# Results for crystals with the zinc-blende structure: refractive index and minimum direct gap

Values of refractive index and minimum direct gap were calculated for 7 crystals with the zinc-blende structure using HLE16 in VASP and are tabulated here. The calculations use geometries relaxed earlier with r2SCAN. The mean atomic mass is computed from the formula and is not an output of the calculations.

| crystal | long-wavelength refractive index | mean atomic mass (u) | minimum direct gap (eV) |
|---|---|---|---|
| BeS | 2.12 | 20.5 | 6.6 |
| ZnTe | 2.52 | 96.5 | 2.1 |
| BeSe | 2.25 | 44.0 | 5.0 |
| BeTe | 2.50 | 68.3 | 4.1 |
| ZnSe | 2.26 | 72.2 | 2.6 |
| BeO | 1.68 | 12.5 | 8.8 |
| GaP | 2.88 | 50.3 | 2.3 |

Ranked by minimum direct gap, the crystals largely fall in the reverse order in refractive index, but the match is not exact. The tendency does not hold for BeTe and ZnSe. Although BeTe has a larger minimum direct gap (4.1 eV against 2.6 eV), its refractive index is higher (2.50 against 2.26). Splitting the table, the 4 crystals that contain beryllium give a mean minimum direct gap of 6.1 eV and the others a mean of 2.3 eV. At 8.8 eV, the minimum direct gap of BeO is the largest in the set. The minimum direct gap of ZnTe, 2.1 eV, is the smallest.